Effective electron mass and formation energy of crystals that contain selenium

For 14 crystals that contain selenium, effective electron mass and formation energy were calculated with PBE using CP2K. The results are given below.

| crystal | structure | electron mass (mₑ) | formation energy (eV/atom) |
|---|---|---|---|
| ZrHfSe4 | I4_1/a | 0.23 | -1.08 |
| MgZn4Te4Se | Imm2 | 0.09 | -0.65 |
| Sc2GeSe2S2 | Imm2 | 0.46 | -1.30 |
| AlAgSeS | Cc | 0.17 | -0.71 |
| ScAgSe2 | R3m | 0.68 | -1.11 |
| Sr4SeS3 | Pm-3m | 0.39 | -2.10 |
| KNaLi2Se2 | P4mm | 0.26 | -1.18 |
| Pb6TeSe5 | P3m1 | 0.22 | -0.46 |
| NaBiSeS | I4_1md | 0.11 | -0.69 |
| MgZn4CdSe2S4 | C222 | 0.15 | -0.83 |
| MnCd5Te4Se2 | Cm | 0.05 | -0.58 |
| ScAlGaInSe6 | Cm | 0.14 | -0.78 |
| Pb6TeSe4S | P-6m2 | 0.24 | -0.45 |
| ZrHf3Se8 | P-42m | 0.44 | -1.07 |

- The largest value of formation energy is found for Pb6TeSe4S, the smallest for Sr4SeS3. The two values are -0.45 eV/atom and -2.10 eV/atom.
- Crystals with a higher formation energy mostly have a smaller effective electron mass.
- The tendency does not hold for Pb6TeSe4S compared with ScAlGaInSe6. Although the formation energy of Pb6TeSe4S is higher (-0.45 eV/atom against -0.78 eV/atom), its effective electron mass, 0.24 mₑ, is larger than the 0.14 mₑ of ScAlGaInSe6.
- The 4 crystals that contain tellurium have a mean formation energy of -0.54 eV/atom. The others have a mean of -1.08 eV/atom.